## Values of defect formation energy, maximum shift of a host atom and outward shift of the neighbours in a set of point defects in crystals that contain tellurium

The table lists the defect formation energy, maximum shift of a host atom and outward shift of the neighbours of 14 point defects in crystals that contain tellurium, calculated with PET-MAD-S 1.6 in UPET 0.3.1.

| crystal | crystal structure | defect | defect formation energy (eV) | max. shift of a host atom (Å) | mean outward shift of neighbours (Å) |
|---|---|---|---|---|---|
| ZrTi3P2Te4 | – | P vacancy (next to 4 Ti and 2 Zr), sheet, cell of 19 atoms | 4.2 | 0.1 | 0.050 |
| ZnCd2TeSe2 | P3m1 | Se vacancy (next to 3 Cd and 1 Zn), cell of 23 atoms | 3.3 | 1.1 | −0.109 |
| Re3MoTe4S4 | R3m | Mo-on-Te antisite (next to 3 Re), cell of 24 atoms | 3.3 | 0.1 | −0.014 |
| RhTe2 | Pa-3 | Rh-on-Te antisite, cell of 24 atoms | 2.9 | 0.3 | −0.034 |
| CuBiTeO | P4/nmm | Te vacancy, cell of 31 atoms | 2.6 | 0.3 | −0.263 |
| MoTe2 | – | Mo vacancy, sheet, cell of 35 atoms | 1.6 | 0.4 | −0.032 |
| ZrTiPTe2 | – | Te-on-P antisite (next to 4 Ti and 2 Zr), sheet, cell of 20 atoms | 1.5 | 0.2 | 0.221 |
| Mg3CdTeS3 | P3m1 | Cd-on-Mg antisite (next to 1 S and 3 Te), cell of 32 atoms | 1.3 | 0.1 | 0.060 |
| In2TeSe | R-3m | Te-on-In antisite, cell of 28 atoms | 1.2 | 0.2 | 0.118 |
| Bi4Sb2Te9 | – | Bi-on-Te antisite (next to 3 Bi), sheet, cell of 30 atoms | 0.8 | 0.1 | −0.096 |
| Pd2Te3 | R-3 | Pd vacancy (8-fold site), cell of 39 atoms | 0.5 | 0.1 | −0.049 |
| InTe | rock salt | In vacancy, cell of 31 atoms | 0.4 | 0.1 | 0.060 |
| Pb7TeSeS5 | R3m | Se-on-S antisite (site 3 of 5), cell of 42 atoms | 0.1 | 0.1 | 0.060 |
| Hf2Te3S3 | – | Te vacancy (next to 1 S), sheet, cell of 31 atoms | −0.2 | 0.8 | −0.778 |

The highest defect formation energy in the table belongs to the P vacancy in ZrTi3P2Te4 (4.2 eV), the lowest defect formation energy to the Te vacancy in Hf2Te3S3 (−0.2 eV). The values of maximum shift of a host atom scatter without a clear dependence on defect formation energy.

The energies listed are for neutral defects. Atoms removed or added are exchanged with the pure elements.